# Overview of density of states near the Fermi level and formation energy in crystals that contain lutetium

Below are the density of states near the Fermi level and formation energy of 7 crystals that contain lutetium. All values were calculated with WC using SIESTA 5.4.2.

```
crystal       structure  DOS within 0.2 eV of the Fermi level (states/eV per atom)  formation energy (eV/atom)
LuMg2          P6_3/mmc                                                        0.9                       0.042
Li2Lu       cubic Laves                                                        0.8                       0.155
LuZrHf2            Pmm2                                                        0.8                       0.028
Lu2In3Sn3          Pmm2                                                        0.5                      -0.389
LuS           rock salt                                                        0.4                      -2.052
LuScBiSb            R3m                                                        0.2                      -0.883
LuAuSn     half-Heusler                                                        0.1                      -0.811
```

Where the formation energy is higher, the density of states near the Fermi level tends to be higher too. LuAuSn and LuS go against this tendency. The formation energy of LuAuSn is higher (-0.811 eV/atom against -2.052 eV/atom), but its density of states near the Fermi level is lower (0.1 states/eV per atom against 0.4 states/eV per atom). Density of states near the Fermi level ranges from 0.1 states/eV per atom for LuAuSn to 0.9 states/eV per atom for LuMg2.